## Band gap and mean nearest-neighbour distance of sheets that contain lead

For 10 sheets that contain lead I have computed the band gap and mean nearest-neighbour distance with PBEsol, using the unnamed code. The results are collected in the table below.

```
crystal,band gap (eV),mean nearest-neighbour distance (Å)
PbBi2Te4,0.98,3.1115
Pb3I5Cl,2.52,3.0699
PbBr2,2.66,3.0264
Pb3ICl5,2.83,2.9233
Cd2PbBr6,3.31,2.8048
SnPb3Se4,0.92,2.7701
Sn3PbSe4,0.82,2.7180
Sn2Pb2Se3S,1.03,2.6902
TiVPbS6,0.00,2.3527
PbSO3,3.73,1.6975
```

For these crystals, mean nearest-neighbour distance and band gap seem to vary independently of one another. With a mean nearest-neighbour distance of 3.1115 Å, PbBi2Te4 is very close to Pb3I5Cl at 3.0699 Å. The band gap, on the other hand, is 0.98 eV for PbBi2Te4 and 2.52 eV for Pb3I5Cl.

Of the crystals in the table, PbSO3 has the largest band gap, 3.73 eV, and TiVPbS6 the smallest, 0.00 eV. Among the crystals that contain selenium, of which there are 3, the band gap averages 0.92 eV, while among the rest it averages 2.29 eV.